Results for crystals of space group C222 that contain oxygen: lattice parameter c, lattice parameter b and volume per atom

The lattice parameter c, lattice parameter b and volume per atom in the following table are calculated values. They were obtained with PET-OMAD-S in UPET for 11 crystals of space group C222 that contain oxygen.

| crystal | c (Å) | b (Å) | volume per atom (Å³) |
|---|---|---|---|
| TaNb3O8 | 5.70 | 8.75 | 11.83 |
| Si2GeO6 | 5.67 | 9.05 | 14.66 |
| Ge2SnO6 | 6.11 | 9.77 | 18.25 |
| ZrHfSi2O8 | 5.25 | 9.83 | 11.29 |
| HfTi3O8 | 5.39 | 9.87 | 11.94 |
| ZrTi3O8 | 5.40 | 9.90 | 12.02 |
| ZrHfTi2O8 | 5.48 | 10.11 | 12.64 |
| ZrHf2TiO8 | 5.55 | 10.37 | 13.27 |
| Zr2HfTiO8 | 5.55 | 10.41 | 13.35 |
| Zr3TiO8 | 5.57 | 10.43 | 13.44 |
| MgZn5O6 | 4.56 | 13.66 | 11.82 |

The lattice parameter c ranges from 4.56 Å for MgZn5O6 to 6.11 Å for Ge2SnO6. Crystals with a larger lattice parameter c tend to have a larger volume per atom as well.

Not every pair fits. Take TaNb3O8 (lattice parameter c 5.70 Å, volume per atom 11.83 Å³) and ZrHf2TiO8 (lattice parameter c 5.55 Å, volume per atom 13.27 Å³): TaNb3O8 has the larger lattice parameter c, yet its volume per atom is smaller. The lattice parameter c is practically the same for TaNb3O8 (5.70 Å) and for Si2GeO6 (5.67 Å). Even so, the volume per atom of TaNb3O8 is 11.83 Å³ and that of Si2GeO6 is 14.66 Å³.